## Calculated volume per atom and transverse speed of sound for crystals of four elements

The table below lists volume per atom and transverse speed of sound for 17 crystals of four elements. All values were calculated with PET-OMat-S in UPET 0.3.1.

| crystal | volume per atom (Å³) | transverse speed of sound (km/s) |
|---|---|---|
| ZrHfTi4N6 (P3m1) | 10.4 | 4.49 |
| TaNbCN (Pmm2) | 11.3 | 4.13 |
| ZrHf4CN4 (R3m) | 11.9 | 3.46 |
| ZrTiSiN (R3m) | 14.2 | 2.80 |
| Fe4SbAs3S4 (P1) | 15.0 | 3.95 |
| Al2In4P3N3 (P3m1) | 19.0 | 2.53 |
| TiMo2SnS8 (C2/m) | 21.1 | 2.50 |
| MgZn2Cd3S6 (P3m1) | 23.6 | 2.30 |
| GaCuSiSe4 (Ama2) | 24.1 | 2.09 |
| Zn3Cd2TeS4 (R3m) | 24.2 | 2.11 |
| GaAgHg2S4 (I-42m) | 24.5 | 1.72 |
| AlGa3InAs5 (R3m) | 24.9 | 2.66 |
| Mg4Cd4Se3S5 (R3m) | 26.0 | 2.11 |
| Al2In3SbAs4 (Cm) | 28.3 | 2.42 |
| ZnHg4Te3S2 (R3m) | 31.4 | 1.48 |
| Mg3Zn3Cd2Te8 (Cmm2) | 33.0 | 1.79 |
| Mg3ZnCdTe5 (Pm) | 33.9 | 1.75 |

Crystals with a larger volume per atom mostly have a lower transverse speed of sound. It is a tendency, not a strict rule. Against this, AlGa3InAs5 has a larger volume per atom than MgZn2Cd3S6 (24.9 Å³ against 23.6 Å³). Its transverse speed of sound, 2.66 km/s, is higher than that of MgZn2Cd3S6, 2.30 km/s. 5 crystals in the table contain nitrogen. Their mean volume per atom is 13.4 Å³, against 25.8 Å³ for the others.